**Table of band gaps for crystals of space group P3m1 that contain sulfur**

Values of band gaps for 11 crystals of space group P3m1 that contain sulfur are given below. They were computed with VASP using HSE06. Before the property calculations, each structure was relaxed with PBE. The mean atomic mass listed for each crystal follows directly from its formula.

| crystal | band gap (eV) | mean atomic mass (u) |
|---|---|---|
| NaAlS2 | 1.6 | 28.5 |
| Mg2ZnS3 | 3.7 | 35.0 |
| RbLiSO | 2.0 | 35.1 |
| CsLiSO | 1.9 | 47.0 |
| Mg3TeSeS | 2.3 | 51.9 |
| Mg2ZnCd3Se2S4 | 2.5 | 61.5 |
| Zn2CdHgS4 | 1.7 | 71.5 |
| MgCdTeS | 1.5 | 74.1 |
| Be2HgTe2S | 0.5 | 84.3 |
| ZnHg2S3 | 1.0 | 93.8 |
| Hg4TeSeS2 | 0.0 | 134.1 |

Band gap: maximum 3.7 eV for Mg2ZnS3, minimum 0.0 eV for Hg4TeSeS2. A larger band gap mostly goes with a lower mean atomic mass. One exception: band gap is 2.5 eV for Mg2ZnCd3Se2S4 and 1.6 eV for NaAlS2, while mean atomic mass is 61.5 u for Mg2ZnCd3Se2S4 and 28.5 u for NaAlS2, so the mean atomic mass of Mg2ZnCd3Se2S4 is higher despite its larger band gap.